## Mean nearest-neighbour distance and work function for a set of films with (001) faces

We calculated the mean nearest-neighbour distance and work function of 12 films with (001) faces. The method was r2SCAN, and the program was the unnamed code. The results fill the table below.

```
crystal          crystal structure                     film  mean nearest-neighbour distance (Å)  work function (eV)
IrWO4(001)                  P2_1/c                    5.2 Å                               1.8738               5.965
CoNiSi4(001)                  C2/m                   12.9 Å                               2.2819               5.080
Al2CoNi(001)                  P2_1                    9.1 Å                               2.3595               4.447
RuSi(001)                    P2_13                   11.7 Å                               2.3937               4.589
Ni(001)                        fcc                   10.6 Å                               2.4266               4.980
TiSi2(001)                    Fddd                    4.2 Å                               2.4590               3.860
AlCu(001)                        –  13 Å, Cu at the surface                               2.4668               4.616
TiW(001)                    P2_1/m                   15.4 Å                               2.6478               3.414
InCu2Ag2Sn(001)                  –  13 Å, In at the surface                               2.7050               4.346
Al(001)                        fcc                   22.1 Å                               2.8147               4.351
YbTe(001)                rock salt                   15.6 Å                               3.0988               2.894
Y(001)                         fcc                    5.0 Å                               3.4203               2.575
```

- Crystals with a larger mean nearest-neighbour distance mostly have a smaller work function. The rule is not strict, though.
- Not every crystal fits. Ni(001) has a larger mean nearest-neighbour distance than Al2CoNi(001), 2.4266 Å against 2.3595 Å. Yet its work function is larger, 4.980 eV against 4.447 eV.
- At the top for mean nearest-neighbour distance stands Y(001), with 3.4203 Å. At the bottom stands IrWO4(001), with 1.8738 Å.